**Calculated values of mean nearest-neighbour distance and interlayer binding energy for sheets that contain sulfur**

The mean nearest-neighbour distance and interlayer binding energy shown in the table for 8 sheets that contain sulfur are not measured but computed, using MACE-MPA-0+D3(BJ) as implemented in MACE 0.3.16.

| crystal | form | mean nearest-neighbour distance (Å) | binding energy of the two layers (J/m²) |
|---|---|---|---|
| SiSnCS | parallel, Sn over S | 2.000 | 0.2040 |
| BiSbTe2S | turned 180°, Te over Te | 2.969 | 0.2460 |
| ZrS2 | parallel, S over S | 2.561 | 0.2952 |
| InS | parallel, S over a hollow | 2.535 | 0.3123 |
| WS2 | turned 180°, S over S | 2.409 | 0.3327 |
| SnS2 | parallel, S over Sn | 2.579 | 0.3867 |
| MoTeS | turned 180°, S over a hollow | 2.524 | 0.4668 |
| MoS2 | turned 180°, S over a hollow | 2.412 | 0.5726 |

No clear trend emerges when the interlayer binding energy is set against the mean nearest-neighbour distance for the crystals listed here. Although ZrS2 and MoTeS hardly differ in mean nearest-neighbour distance (2.561 Å and 2.524 Å), they are clearly apart in interlayer binding energy, the values being 0.2952 J/m² for ZrS2 and 0.4668 J/m² for MoTeS. The two ends of the table in interlayer binding energy are MoS2, with 0.5726 J/m², and SiSnCS, with 0.2040 J/m², the former having the highest interlayer binding energy and the latter the lowest interlayer binding energy.